**Net spin moment per atom, density and volume per atom of crystals of two elements**

We look at the net spin moment per atom, density and volume per atom of 6 crystals of two elements. The numbers are calculated, not measured. The method is LDA, and the program is SIESTA. Mean atomic mass needs no calculation of the crystal. The formula fixes it.

```
crystal,structure,mean atomic mass (u),net moment per atom (μB),density (g/cm³),volume per atom (Å³)
AuRh,P4/mmm,150,0.00,16.718,14.9
CoAg4,I4/m,98,0.00,10.834,15.0
Fe4Co,I4/mmm,56,2.18,8.867,10.6
MnZn,CsCl type,60,1.32,8.305,12.0
CrSb2,Pnnm,99,0.67,7.740,21.1
VO2,fluorite,28,0.33,5.431,8.5
```

The volume per atom and the mean atomic mass tend to go together. A larger volume per atom mostly comes with a higher mean atomic mass. CoAg4 and AuRh do not fit the tendency. CoAg4 has a larger volume per atom (15.0 Å³, against 14.9 Å³ for AuRh). Its mean atomic mass is lower all the same (98 u, against 150 u).

The range of the volume per atom runs from 8.5 Å³ for VO2 to 21.1 Å³ for CrSb2. AuRh and CoAg4 are a useful pair. They share nearly the same volume per atom (14.9 Å³ and 15.0 Å³). Yet their mean atomic mass is clearly different (150 u and 98 u).

LDA usually gives volumes slightly smaller than measured. Densities therefore come out slightly too high.